This table lists the shear modulus, minimum optical phonon frequency and Poisson's ratio of 11 crystals of space group Imm2 that contain sulfur. All values were calculated with Stillinger-Weber in LAMMPS 22 Jul 2025.

| crystal | shear modulus (GPa) | min. optical phonon at Γ (cm⁻¹) | Poisson's ratio |
|---|---|---|---|
| Cd5Se4S | 33.0 | 63.74 | 0.25 |
| Cd5Te2Se2S | 26.1 | 46.92 | 0.27 |
| Cd2HgSe2S | 29.1 | 69.99 | 0.28 |
| Cd2HgTe2S | 21.0 | 56.41 | 0.31 |
| CdHg4S5 | 27.2 | 50.07 | 0.32 |
| Zn2CdHg2S5 | 27.9 | 53.86 | 0.33 |
| Hg7SeS6 | 23.3 | 32.74 | 0.34 |
| Hg5SeS4 | 23.0 | 43.27 | 0.34 |
| Hg5Te2Se2S | 16.7 | 32.23 | 0.35 |
| Zn7SeS6 | 25.9 | 49.01 | 0.35 |
| ZnHg2Te2S | 16.8 | 46.53 | 0.36 |

In this set, Cd5Se4S has the highest shear modulus: 33.0 GPa. Hg5Te2Se2S lies at the other end, with 16.7 GPa. There is a trend here. As the minimum optical phonon frequency goes up, the shear modulus tends to go up too. Expect some exceptions. Here is a case that breaks the rule. Cd2HgTe2S has a minimum optical phonon frequency of 56.41 cm⁻¹, Cd5Te2Se2S one of 46.92 cm⁻¹. So the minimum optical phonon frequency is higher for Cd2HgTe2S. Its shear modulus is 21.0 GPa, though, and that is lower than 26.1 GPa for Cd5Te2Se2S. Look at one pair: Hg7SeS6 and Hg5Te2Se2S. The minimum optical phonon frequency hardly differs (32.74 cm⁻¹, 32.23 cm⁻¹). The shear modulus differs a good deal (23.3 GPa, 16.7 GPa). Compare two groups. Group one: the 4 crystals that contain tellurium, with a mean shear modulus of 20.1 GPa. Group two: the rest, with 27.1 GPa.